**Crystals of space group Pm and their density and effective electron mass**

This page gathers density and effective electron mass for 7 crystals of space group Pm. None of these numbers are measured. They come from PBEsol calculations run in GPAW.

| crystal | density (g/cm³) | electron mass (mₑ) |
|---|---|---|
| Ga3AlAs4 | 4.836 | 0.05 |
| MgZn2Al2Si3N8 | 4.018 | 0.35 |
| Si8GeSnC10 | 4.021 | 0.33 |
| Zn6Cd2TeSeS6 | 4.807 | 0.13 |
| Ge3Sn3N8 | 5.710 | 0.16 |
| CsSrBr2Cl | 3.508 | 0.37 |
| ZrTi3O8 | 2.868 | 1.62 |

The density ranges from 2.868 g/cm³ for ZrTi3O8 up to 5.710 g/cm³ for Ge3Sn3N8. On the whole, a larger effective electron mass goes with a lower density in this table. Expect some exceptions. The tendency does not hold for Ge3Sn3N8 and Ga3AlAs4. The effective electron mass of Ge3Sn3N8 is 0.16 mₑ and that of Ga3AlAs4 is 0.05 mₑ, but the density of Ge3Sn3N8 (5.710 g/cm³) is higher than that of Ga3AlAs4 (4.836 g/cm³). A calculated crystal is not always one that can be made. Some of the crystals here exist only on paper, and calculations like these cannot settle the question.